**Calculated band gap and formation energy for crystals that contain bromine**

All values in the table come from PBE calculations in VASP 6.6.1, and they cover the band gap and formation energy of 12 crystals that contain bromine.

```
crystal     structure  band gap (eV)  formation energy (eV/atom)
KScBr4           Cmmm          2.402                       -1.79
Na3LiBr4        Pm-3m          4.190                       -1.62
K2SnBr6        P4/mnc          1.568                       -1.28
CsPbIBr2         Pmmm          2.426                       -1.27
Cs2SnI4Br2     I4/mmm          0.418                       -1.15
LiTlBr2        P4/mmm          1.896                       -1.08
Rb2SeBr6        Fm-3m          1.766                       -1.02
Ag2BrCl        P4/nmm          0.720                       -0.41
Ta4PBr           P4mm          0.000                       -0.26
Pd2BiAsBr2       P2_1          0.000                       -0.23
MnPBr          Pca2_1          0.000                       -0.14
Ta4CBr           P4mm          0.000                       -0.04
```

In terms of formation energy, the range runs from -1.79 eV/atom for KScBr4 up to -0.04 eV/atom for Ta4CBr. Crystals with a higher formation energy mostly have a smaller band gap, though not in every case. Against this, LiTlBr2 has a higher formation energy than K2SnBr6 (-1.08 eV/atom against -1.28 eV/atom), while its band gap is larger: 1.896 eV against 1.568 eV.